For 11 crystals that contain tantalum, the Fermi velocity and density of states near the Fermi level given here were calculated with PBE+SOC, using GPAW. The calculations start from structures that had already been relaxed at the PBEsol level.

\begin{tabular}{lrr}
\hline
crystal & mean Fermi velocity (×10⁵ m/s) & DOS within 0.2 eV of the Fermi level (states/eV per atom) \\
\hline
TiTa (P-3m1) & 2.82 & 1.417 \\
TaGe2Sb (R3m) & 3.59 & 0.511 \\
TaC (WC type) & 3.82 & 0.765 \\
TaNbRu2 (P4/mmm) & 4.04 & 0.856 \\
TiTaMo2 (Heusler) & 4.92 & 1.139 \\
HfTaN2 (P-6m2) & 4.95 & 0.316 \\
TaNbC2 (P-6m2) & 6.04 & 0.433 \\
TaWMo2 (Heusler) & 6.86 & 0.465 \\
TaSi2 (I4/mmm) & 7.53 & 0.272 \\
HfTaC2 (P4/mmm) & 7.68 & 0.277 \\
TaNbC2 (P4/mmm) & 8.53 & 0.338 \\
\hline
\end{tabular}

In general, a higher Fermi velocity goes together with a lower density of states near the Fermi level in this set, although the relation is not strict. An exception is TiTaMo2 compared with TaGe2Sb: its Fermi velocity is higher, 4.92 ×10⁵ m/s against 3.59 ×10⁵ m/s, yet its density of states near the Fermi level, 1.139 states/eV per atom, is higher than the 0.511 states/eV per atom of TaGe2Sb. With almost equal Fermi velocity, namely 4.92 ×10⁵ m/s for TiTaMo2 and 4.95 ×10⁵ m/s for HfTaN2, the two crystals nevertheless show a clear difference in density of states near the Fermi level: 1.139 states/eV per atom and 0.316 states/eV per atom.